# Results for mean nearest-neighbour distance, minimum direct gap and energy above the bulk of single layers that contain selenium

This table contains 10 single layers that contain selenium. Their mean nearest-neighbour distance, minimum direct gap and energy above the bulk were computed in Quantum ESPRESSO with rev-vdW-DF2.

| crystal | mean nearest-neighbour distance (Å) | minimum direct gap (eV) | energy above the bulk (J/m²) |
|---|---|---|---|
| SnBi2Te2Se2 | 2.9668 | 0.455 | 0.46 |
| ScSbSe3 | 2.7306 | 1.422 | 0.37 |
| Sn4SeS3 | 2.6490 | 1.141 | 0.50 |
| Mo3TeSe5 | 2.5548 | 1.429 | 0.35 |
| GaInSeS | 2.5128 | 1.836 | 0.26 |
| ZnSnSeS | 2.4926 | 2.028 | 0.26 |
| Mo4Se7S | 2.4886 | 1.518 | 0.34 |
| Pt2Se3S | 2.4635 | 1.530 | 0.39 |
| WMoSe2S2 | 2.4535 | 1.631 | 0.38 |
| W2SeS3 | 2.4342 | 1.792 | 0.36 |

Crystals with a higher energy above the bulk tend to have a smaller minimum direct gap. This tendency is not followed by WMoSe2S2 and Mo3TeSe5. Although WMoSe2S2 has the higher energy above the bulk (0.38 J/m², compared with 0.35 J/m² for Mo3TeSe5), its minimum direct gap of 1.631 eV is larger than the 1.429 eV of Mo3TeSe5. Among the crystals, 7 contain sulfur. Their mean minimum direct gap is 1.639 eV, against 1.102 eV for the remainder.